The following table gives calculated values of density of states near the Fermi level and work function for 6 films that contain gallium. All calculations used SCAN and were run in GPAW 26.7.0. All structures had been relaxed with PBEsol before these calculations were made.

| crystal | crystal structure | film | DOS within 0.2 eV of the Fermi level (states/eV per atom) | work function (eV) |
|---|---|---|---|---|
| GaInTe2(11-20) | R-3m | 8.4 Å | 0.35 | 4.7 |
| Lu2MgGa(110) | Heusler | 10.0 Å | 0.56 | 3.9 |
| TiGa(101) | P4/mmm | 9.1 Å | 0.92 | 4.4 |
| Ga6Cu5Pt4(110) | – | 10 Å, Pt at the surface | 0.46 | 5.1 |
| Li2Ga(010) | Cmcm | 18.7 Å | 0.35 | 3.7 |
| TiGaSb(100) | Fdd2 | 6.6 Å | 0.72 | 4.2 |

Within this set, the work function does not follow the density of states near the Fermi level in any clear way. The largest work function in the table belongs to Ga6Cu5Pt4(110), with 5.1 eV. The smallest belongs to Li2Ga(010), with 3.7 eV.